## Calculated band gap, electron affinity and ionisation energy of sheets that contain selenium

Below, 7 sheets that contain selenium are listed together with their band gap, electron affinity and ionisation energy, which were obtained from HSE06@PBE calculations in GPAW. The structures used here had been relaxed beforehand with PBE+D3(BJ).

```
crystal                                form  band gap (eV)  electron affinity (eV)  ionisation energy (eV)
ZnSe                           single layer           3.38                    3.18                     6.6
SnSe2         parallel, Se over a deeper Se           1.24                    5.12                     6.4
PtSe2                          single layer           1.82                    4.12                     5.9
Zr3HfSe8                           3 layers           1.05                    4.85                     5.9
HgSnSe2                            4 layers           1.05                    4.73                     5.8
WMo2Se2S4                      single layer           2.29                    3.45                     5.7
In2Sb2Te3Se3                       2 layers           0.73                    4.78                     5.5
```

For ZnSe a band gap of 3.38 eV was obtained, the largest in the set, and for In2Sb2Te3Se3 one of 0.73 eV, the smallest. Crystals with a larger band gap tend to have a smaller electron affinity. Against the trend, a larger band gap is found for SnSe2 than for In2Sb2Te3Se3 (1.24 eV and 0.73 eV), whereas the electron affinity of SnSe2 is larger: 5.12 eV, compared with 4.78 eV.